Data set on films with (110) faces that contain oxygen: mean nearest-neighbour distance, band gap, ionisation energy and electron affinity

In the table, 9 films with (110) faces that contain oxygen are listed together with their mean nearest-neighbour distance, band gap, ionisation energy and electron affinity, obtained from PBE calculations performed in Quantum ESPRESSO.

```
crystal       crystal structure                    film  mean nearest-neighbour distance (Å)  band gap (eV)  ionisation energy (eV)  electron affinity (eV)
Y2Si2O7(110)               C2/m                  16.3 Å                                1.748            4.3                   6.314                     2.0
ZrHfO4(110)              I4_1/a                   3.6 Å                                1.996            3.7                   6.203                     2.5
Si4SO7(110)                   –  12 Å, S at the surface                                1.650            3.1                   7.112                     4.0
ZrO2(110)              I4_1/amd                   4.3 Å                                1.977            2.7                   5.298                     2.6
V2Cd2O7(110)               C2/m                  16.6 Å                                1.817            2.5                   7.150                     4.6
Na2HgO2(110)                  –  7 Å, Hg at the surface                                2.142            2.0                   4.793                     2.8
Ga2O3(110)                 C2/m                  12.0 Å                                1.858            1.8                   6.841                     5.0
MgO(110)              rock salt                   4.5 Å                                2.077            1.3                   4.456                     3.2
V2Mn2O7(110)               C2/m                  10.2 Å                                1.795            0.8                   5.594                     4.8
```

The smallest mean nearest-neighbour distance was calculated for Si4SO7(110), 1.650 Å, whereas Na2HgO2(110) reaches the largest mean nearest-neighbour distance in the set, 2.142 Å. An inverse relation between ionisation energy and mean nearest-neighbour distance is observed: a higher ionisation energy mostly goes with a smaller mean nearest-neighbour distance. Compare V2Cd2O7(110) and Y2Si2O7(110): the ionisation energy is higher for V2Cd2O7(110) (7.150 eV against 6.314 eV), whereas the mean nearest-neighbour distance of V2Cd2O7(110) is larger (1.817 Å against 1.748 Å). This does not follow the tendency. Similarly, the results for Ga2O3(110) and V2Mn2O7(110) do not fit the tendency. With 6.841 eV and 5.594 eV, respectively, the ionisation energy is higher for Ga2O3(110), but the mean nearest-neighbour distance of Ga2O3(110), 1.858 Å, is larger than that of V2Mn2O7(110), 1.795 Å.